Single layers that contain sulfur compared by density of states near the Fermi level and work function

For 10 single layers that contain sulfur we have calculated the density of states near the Fermi level and work function with PBE, using SIESTA 5.4.2, and the results are collected in the following table. The crystal structures used here had been relaxed beforehand with PBE+D3(BJ).

<table>
<tr><th>crystal</th><th>DOS within 0.2 eV of the Fermi level (states/eV per atom)</th><th>work function (eV)</th></tr>
<tr><td>ZrHfNbS6</td><td>0.35</td><td>5.481</td></tr>
<tr><td>NbWS4</td><td>0.36</td><td>5.756</td></tr>
<tr><td>HfNb3S8</td><td>0.42</td><td>5.422</td></tr>
<tr><td>HfVS4</td><td>0.47</td><td>5.861</td></tr>
<tr><td>VSnSeS3</td><td>0.47</td><td>5.679</td></tr>
<tr><td>TaNbSe2S2</td><td>0.51</td><td>4.992</td></tr>
<tr><td>NbMoS4</td><td>0.53</td><td>6.052</td></tr>
<tr><td>ZrMoS4</td><td>0.59</td><td>6.054</td></tr>
<tr><td>TaS2</td><td>0.75</td><td>5.903</td></tr>
<tr><td>NbS2</td><td>0.87</td><td>6.054</td></tr>
</table>

In the table, NbS2 has the highest density of states near the Fermi level and ZrHfNbS6 the lowest, with values of 0.87 states/eV per atom and 0.35 states/eV per atom respectively. In most cases, a crystal with a larger work function also has a higher density of states near the Fermi level, though this should be read as a tendency rather than a strict rule.

NbWS4 is one case that doesn't fit. Its work function of 5.756 eV is larger than the 4.992 eV of TaNbSe2S2. Its density of states near the Fermi level of 0.36 states/eV per atom is lower than the 0.51 states/eV per atom of TaNbSe2S2. Compare NbMoS4 with NbS2: their work function is almost the same, 6.052 eV against 6.054 eV, while their density of states near the Fermi level stands well apart, 0.53 states/eV per atom against 0.87 states/eV per atom.